Calculations with PET-OMat-S in UPET gave the formation energy, density and mean nearest-neighbour distance of 16 crystals of three elements. These values are collected in the table. The column of mean atomic mass is not output of the calculations. It is taken from the formula.

```
crystal            formation energy (eV/atom)  mean atomic mass (u)  density (g/cm³)  mean nearest-neighbour distance (Å)
CoNiPt4 (P4/nmm)                       -0.095                149.66            17.59                                 2.63
Fe4Ni7Pt5 (Cmm2)                       -0.169                100.60            13.12                                 2.56
CoNiMo2 (Pmmm)                          0.015                 77.38             9.88                                 2.61
ScHfFe4 (F-43m)                        -0.296                 74.47             8.79                                 2.60
Ni3Ag2Sn2 (C2/m)                        0.039                 89.89             8.53                                 2.58
Zn2AlCu3 (P4/mmm)                      -0.141                 58.06             7.41                                 2.56
Ti2GaMo (P4/mmm)                       -0.385                 65.35             6.81                                 2.73
La4B2N5 (C2/m)                         -1.401                 58.84             6.50                                 1.96
LaMn2Si2 (I4/mmm)                      -0.568                 60.99             5.94                                 2.54
Mn2SeS (C2/m)                          -0.434                 55.23             5.22                                 2.57
Ga2In3As5 (R3m)                        -0.248                 85.85             5.21                                 2.57
Al2InN3 (Cm)                           -0.874                 35.13             4.74                                 1.94
KCu4S3 (P4/mmm)                        -0.416                 48.68             4.60                                 2.46
AlInP2 (R3m)                           -0.404                 50.94             3.60                                 2.43
ScAlN2 (Cm)                            -1.557                 24.99             3.37                                 1.95
K4CdP2 (R-3m)                          -0.366                 47.25             2.13                                 2.94
```

In most pairs of crystals, the one with the higher density also has the higher mean atomic mass. Zn2AlCu3 and Ga2In3As5 break the tendency. With 7.41 g/cm³, the density of Zn2AlCu3 is higher than the 5.21 g/cm³ of Ga2In3As5. Its mean atomic mass, 58.06 u, is lower than the 85.85 u of Ga2In3As5. The atoms of Ga2In3As5 are heavier than those of Zn2AlCu3. Ga2In3As5 is still less dense. The reason is space. Its volume per atom is 27.36 Å³, while that of Zn2AlCu3 is 13.01 Å³. Density is mass per atom over volume per atom, so the larger volume wins. 4 crystals in the table contain nickel. Their mean density is 12.28 g/cm³. The others average 5.36 g/cm³.